Below are longitudinal speed of sound and volume per atom for 7 crystals that contain rubidium. The values were computed with PBEsol, using Quantum ESPRESSO.

```
crystal	longitudinal speed of sound (km/s)	volume per atom (Å³)
Rb2TaNbO6 (P4/mmm)	7.3	12.987
RbZnF3 (cubic perovskite)	5.1	13.827
Cs2RbInF6 (Fm-3m)	3.2	20.893
Cs3RbF4 (Pm-3m)	3.0	25.351
Rb2Se (antifluorite)	2.7	41.844
Rb6TeSe2 (Immm)	2.6	44.432
CsRbPdCl6 (F-43m)	2.5	27.931
```

Crystals with a higher longitudinal speed of sound mostly have a smaller volume per atom. The tendency does not hold for Rb2Se and CsRbPdCl6. Although the longitudinal speed of sound of Rb2Se (2.7 km/s) is higher than that of CsRbPdCl6 (2.5 km/s), its volume per atom (41.844 Å³) is larger than that of CsRbPdCl6 (27.931 Å³). Of the crystals listed, Rb2TaNbO6 has the highest longitudinal speed of sound and CsRbPdCl6 the lowest. Synthesizability is not addressed here. Some of the crystals are known only on paper.